## Calculated minimum direct gap and density for crystals that contain tellurium

What follows is a table of 13 crystals that contain tellurium with their minimum direct gap and density. None of the values is measured. All were calculated at the PBE level using GPAW 26.7.0.

\begin{tabular}{lrrr}
\hline
crystal & structure & minimum direct gap (eV) & density (g/cm³) \\
\hline
SrPb2TeO6 & Fm-3m & 2.115 & 7.652 \\
Al2TeO6 & P4\_2/mnm & 1.982 & 5.144 \\
Li2AlGaTe4 & I-4 & 1.937 & 4.194 \\
Mg4TeSe3 & P3m1 & 1.658 & 3.343 \\
ZnPbTe2 & P3m1 & 1.359 & 5.844 \\
Na2Bi2TeS3 & Cm & 1.267 & 5.355 \\
NaScTeS & R3m & 1.222 & 3.863 \\
Cs4PbTeC & R3m & 1.081 & 3.562 \\
Ge3Sn2Te5 & Cm & 0.522 & 6.039 \\
GeTe4C & Cc & 0.506 & 4.982 \\
Pb4Te3Se & P4/mmm & 0.397 & 7.884 \\
Zn6TeS5 & P3m1 & 0.189 & 4.359 \\
Cd4Te2SeS & P3m1 & 0.153 & 5.349 \\
\hline
\end{tabular}

- The density spans from 3.343 g/cm³ for Mg4TeSe3 up to 7.884 g/cm³ for Pb4Te3Se.
- We see no systematic link between the density and the minimum direct gap among these crystals.
- A close match in density does not guarantee one in minimum direct gap. Na2Bi2TeS3 and Cd4Te2SeS, at 5.355 g/cm³ and 5.349 g/cm³, have minimum direct gaps of 1.267 eV and 0.153 eV.